Listed below are 17 crystals of space group R3m together with their mean nearest-neighbour distance, density, formation energy and minimum direct gap, as calculated in CP2K at the LDA level.

\begin{tabular}{lrrrr}
\hline
crystal & mean nearest-neighbour distance (Å) & density (g/cm³) & formation energy (eV/atom) & minimum direct gap (eV) \\
\hline
SbAsTeSe2 & 2.77 & 6.36 & -0.0992 & 0.235 \\
Ga3B2P5 & 2.11 & 3.94 & -0.1976 & 1.016 \\
Ga4AsP3 & 2.35 & 4.56 & -0.3953 & 1.180 \\
B4AsP3 & 1.95 & 3.72 & -0.3534 & 2.752 \\
In7AsP6 & 2.53 & 4.99 & -0.2151 & 0.236 \\
Al7AsP6 & 2.35 & 2.62 & -0.6142 & 2.195 \\
ZnPbTeSe & 2.60 & 6.25 & -0.2963 & 1.174 \\
In4AsP3 & 2.54 & 5.09 & -0.2124 & 0.165 \\
ScBiTe2S & 2.82 & 6.67 & -0.9048 & 0.498 \\
Ga3InP4 & 2.36 & 4.43 & -0.3488 & 0.947 \\
Al2Ga3As3P2 & 2.39 & 4.29 & -0.4436 & 1.123 \\
MgZnCd2O4 & 2.01 & 5.78 & -1.5898 & 0.203 \\
Mg5Se4S & 2.52 & 3.10 & -1.2195 & 2.318 \\
Al4AsP3 & 2.36 & 2.78 & -0.5976 & 2.176 \\
ScBiSb2Te6 & 2.98 & 6.76 & -0.4173 & 0.412 \\
GaInS2 & 2.41 & 4.57 & -0.6724 & 0.825 \\
Al3GaSbAs3 & 2.46 & 4.34 & -0.3511 & 0.282 \\
\hline
\end{tabular}

As a general trend, a crystal with a higher density tends to have a smaller minimum direct gap. Compare ZnPbTeSe with Al3GaSbAs3. The density is 6.25 g/cm³ for ZnPbTeSe and 4.34 g/cm³ for Al3GaSbAs3, so ZnPbTeSe has the higher density, but its minimum direct gap is larger: 1.174 eV against 0.282 eV. Of the crystals in the table, 3 contain antimony. Their minimum direct gap averages 0.310 eV, against 1.201 eV for the others.

As a rule, LDA yields slightly smaller volumes than measurement, and correspondingly slightly higher densities.